Calculated surface energy and mean nearest-neighbour distance of films with (010) faces that contain oxygen

This table holds calculated surface energy and mean nearest-neighbour distance for 13 films with (010) faces that contain oxygen. The calculations used MACE-MPA-0 and were run in MACE 0.3.16.

| crystal | crystal structure | film | surface energy (J/m²) | mean nearest-neighbour distance (Å) |
|---|---|---|---|---|
| YTaO4(010) | P2/c | 5.4 Å | 0.52 | 1.9570 |
| ScTaO4(010) | P2/c | 5.7 Å | 0.70 | 1.9281 |
| MgZn2CdO4(010) | Amm2 | 4.0 Å | 2.16 | 1.9856 |
| TaNb3O8(010) | Cmmm | 10.4 Å | 0.95 | 1.9804 |
| Ti2N2O(010) | Cmc2_1 | 12.1 Å | 1.21 | 1.8489 |
| La3YO6(010) | Cm | 7.7 Å | 0.98 | 2.2723 |
| TiNbO4(010) | Cmmm | 13.5 Å | 0.43 | 1.9641 |
| Li2TiO3(010) | Immm | 3.9 Å | 0.49 | 1.9701 |
| ZrGeO4(010) | P2_1/m | 7.4 Å | 0.48 | 1.8808 |
| Cs3ClO(010) | Pnma | 6.7 Å | 0.15 | 2.8420 |
| NaLiTi2O4(010) | C2/m | 7.3 Å | 1.01 | 2.0017 |
| La2LuYO6(010) | Cm | 7.6 Å | 0.96 | 2.2203 |
| SrTaNO2(010) | Pmc2_1 | 23.0 Å | 1.40 | 2.0709 |

No clear link between the mean nearest-neighbour distance and the surface energy is seen here. The mean nearest-neighbour distance ranges from 1.8489 Å for Ti2N2O(010) to 2.8420 Å for Cs3ClO(010).